Results for crystals with the Heusler structure: density of states near the Fermi level, density, lattice parameter a and Fermi velocity

For each of 8 crystals with the Heusler structure, the table lists the density of states near the Fermi level, density, lattice parameter a and Fermi velocity. These are computed values, obtained with r2SCAN as implemented in the unnamed code.

```
crystal,DOS within 0.2 eV of the Fermi level (states/eV per atom),density (g/cm³),a (Å),mean Fermi velocity (×10⁵ m/s)
TaCuRu2,1.28,13.10,6.0960,2.950
MnInNi2,0.71,8.71,6.0276,4.353
MnGaNi2,0.70,8.38,5.7685,4.152
ZnNi2Si,0.41,7.87,5.6248,7.240
MnNi2P,0.49,7.46,5.6560,4.162
MnAlNi2,0.67,6.91,5.7650,4.334
LiCo2Si,0.39,6.42,5.4086,5.390
Ti2AlMo,0.66,5.72,6.3341,3.312
```

No crystal in the table exceeds the Fermi velocity of ZnNi2Si, which is 7.240 ×10⁵ m/s, and none falls below that of TaCuRu2, which is 2.950 ×10⁵ m/s. If one sorts the crystals by Fermi velocity, the lattice parameter a mostly moves the other way: a higher Fermi velocity tends to come with a smaller lattice parameter a. Compare MnInNi2 with MnNi2P. The Fermi velocity of MnInNi2 is higher (4.353 ×10⁵ m/s against 4.162 ×10⁵ m/s), while its lattice parameter a is larger (6.0276 Å against 5.6560 Å), contrary to the tendency.